**Computed mean nearest-neighbour distance and formation energy for a set of crystals that contain chromium**

The mean nearest-neighbour distance and formation energy in this table belong to 11 crystals that contain chromium and result from calculations with PET-OMat-S in UPET 0.3.1.

```
crystal            mean nearest-neighbour distance (Å)  formation energy (eV/atom)
Zr2TiCrN4 (P2/m)                                2.1742                     -1.3983
ZnCrAlS4 (Imma)                                 2.3694                     -0.9014
Cr3AlCd2S8 (R-3m)                               2.4418                     -0.7765
CrMo7N8 (P3m1)                                  2.1380                     -0.4907
CrWMo2N4 (P3m1)                                 2.1182                     -0.4213
Cr3Mo3Si2 (R32)                                 2.4236                     -0.2665
CrFeCoSi (F-43m)                                2.4456                     -0.2416
Cr4AlGa (P4/nmm)                                2.4751                     -0.0782
CrFe2 (Fmmm)                                    2.4419                      0.0495
CrFe3 (P4/mmm)                                  2.4554                      0.0635
CrFeGe (P6_3/mmc)                               2.4728                      0.0655
```

In general, a larger mean nearest-neighbour distance goes with a higher formation energy in this table. ZnCrAlS4 does not fit this tendency: its mean nearest-neighbour distance is larger than that of CrWMo2N4 (2.3694 Å against 2.1182 Å), yet its formation energy is lower, -0.9014 eV/atom against -0.4213 eV/atom. Another exception appears for Cr4AlGa and CrFe3. The mean nearest-neighbour distance of Cr4AlGa is larger than that of CrFe3, at 2.4751 Å versus 2.4554 Å, but Cr4AlGa has a lower formation energy: -0.0782 eV/atom compared with 0.0635 eV/atom. CrFeGe has the highest formation energy in the table, 0.0655 eV/atom, and Zr2TiCrN4 has the lowest, -1.3983 eV/atom.

These calculations do not tell us whether all of these crystals can be made. Some of them exist only on paper.